Using SevenNet 0.13.0 and SevenNet-0, the elastic constant C12 and elastic constant C11 were calculated for 9 crystals that contain oxygen, as listed in the table below.

```
crystal	C12 (GPa)	C11 (GPa)
CaRh2O4 (spinel)	155.0	148.42
Sr2GaAuO4 (P4/mmm)	143.6	214.99
NiSb2O6 (P-31m)	134.2	267.82
MgAs2O6 (P-42_1m)	105.8	177.99
SrMnTeO6 (P312)	79.4	176.20
ScAlAg2O4 (P-3m1)	77.2	193.64
LaCuO2 (P6_3/mmc)	67.4	139.30
Cd3SnO (Pm-3m)	63.1	82.61
BaGeO3 (P6_3/mmc)	51.5	121.28
```

The elastic constant C11 ranges from 82.61 GPa for Cd3SnO up to 267.82 GPa for NiSb2O6. As a rule, the elastic constant C11 and the elastic constant C12 go up together here, though not in every case. It does not hold for ScAlAg2O4 and CaRh2O4. Here the crystal with the higher elastic constant C11, ScAlAg2O4 (193.64 GPa against 148.42 GPa), is also the one whose elastic constant C12 is lower (77.2 GPa against 155.0 GPa).